### Band gap and effective electron mass across crystals that contain copper

We now look at 6 crystals that contain copper. Their band gap and effective electron mass, as given below, come from PBE+U calculations carried out in SIESTA. The crystal structures used here had been relaxed beforehand with r2SCAN. The mean atomic mass is simply worked out from the formula, so it is not a result of the calculations.

| crystal | band gap (eV) | electron mass (mₑ) | mean atomic mass (u) |
|---|---|---|---|
| BaCaCu4O4 (I-4m2) | 1.763 | 0.66 | 50 |
| ScInCu2O4 (P2/m) | 1.490 | 0.58 | 44 |
| AlInCu2O4 (P2/m) | 1.238 | 0.50 | 42 |
| CaCu2O2 (I4_1/amd) | 2.018 | 0.46 | 40 |
| GaInCu2O4 (P2/m) | 0.705 | 0.41 | 47 |
| BaCu2O2 (I4_1/amd) | 1.762 | 0.37 | 59 |

For the band gap, the two extremes are CaCu2O2, at 2.018 eV, and GaInCu2O4, at 0.705 eV. We find no clear connection between the band gap and the effective electron mass in these crystals. BaCaCu4O4 and BaCu2O2 have nearly the same band gap (1.763 eV and 1.762 eV), yet their values of effective electron mass differ clearly: 0.66 mₑ against 0.37 mₑ.